Band gaps of crystals that contain strontium

Let us work through a set of 10 crystals that contain strontium. Their band gaps were calculated with VASP 6.6.1 at the r2SCAN level and are listed below. Keep in mind that the geometries come from an earlier relaxation with PBE. Note the difference in kind here: the mean atomic mass comes from the formula alone, not from the calculations.

```
crystal      structure  band gap (eV)  mean atomic mass (u)
Sr2GaIn2Pb        P3m1          0.000                113.63
SrTaRu2Si2        P4mm          0.000                 87.81
Sr2TiNbSe6      P4/mmm          0.000                 78.98
BaSrBi4O12        P2/m          1.523                 69.60
SrZn2Si2         P-3m1          0.000                 54.91
SrNbCrPbO6       F-43m          1.681                 53.57
SrTi2PbO6         Pmm2          2.642                 48.65
BaSrTiRuO6        P4mm          0.000                 46.99
Sr2ZrTiO6        Fm-3m          2.855                 41.03
SrLiLaTi3O9       P3m1          2.560                 34.74
```

Splitting the table helps here. The 6 crystals that contain oxygen average 1.877 eV in band gap, while the rest average 0.000 eV. Here the two properties run against each other: where the band gap is larger, the mean atomic mass is usually lower. An exception appears with BaSrBi4O12 and BaSrTiRuO6. Although BaSrBi4O12 has the larger band gap (1.523 eV against 0.000 eV), its mean atomic mass of 69.60 u is higher than the 46.99 u of BaSrTiRuO6.